Below are 11 films that contain tin. For each one the electron affinity, ionisation energy and minimum direct gap were calculated with r2SCAN, using VASP. The atomic positions and cells had already been relaxed with PBEsol.

| crystal | crystal structure | film | electron affinity (eV) | ionisation energy (eV) | minimum direct gap (eV) |
|---|---|---|---|---|---|
| ZnSnN2(11-20) | P3m1 | 6.8 Å | 5.1 | 5.34 | 0.3 |
| Mg2Zn3SnO6(10-10) | – | 10 Å, Sn at the surface | 4.2 | 5.54 | 1.5 |
| Si3Ge2Sn(11-20) | P3m1 | 6.0 Å, H-capped | 3.2 | 4.87 | 1.7 |
| SnF2(001) | P4_12_12 | 6.1 Å | 2.8 | 6.03 | 3.5 |
| Ge2Sn(11-20) | P-3m1 | 4.2 Å, H-capped | 3.1 | 5.07 | 2.2 |
| GeSnO4(001) | P-42_1m | 18.3 Å | 5.5 | 6.07 | 0.6 |
| Ge4SnTe2S3(11-20) | R3m | 6.0 Å | 4.1 | 4.76 | 0.7 |
| SiGe2Sn(11-20) | R3m | 4.1 Å, H-capped | 2.9 | 5.12 | 2.3 |
| K2Sn2SbAs(10-10) | – | 7 Å, Sb at the surface | 3.0 | 3.46 | 0.6 |
| Be5Sn5Sb6P4(110) | – | 11 Å, P at the surface | 4.7 | 4.91 | 0.3 |
| Sn2SeS(100) | Pmn2_1 | 4.1 Å | 3.9 | 5.03 | 1.3 |

Crystals with a larger minimum direct gap mostly have a smaller electron affinity. Compare Mg2Zn3SnO6(10-10) and K2Sn2SbAs(10-10). The minimum direct gap is larger for Mg2Zn3SnO6(10-10), 1.5 eV against 0.6 eV. Still, the electron affinity of Mg2Zn3SnO6(10-10) is larger, 4.2 eV against 3.0 eV.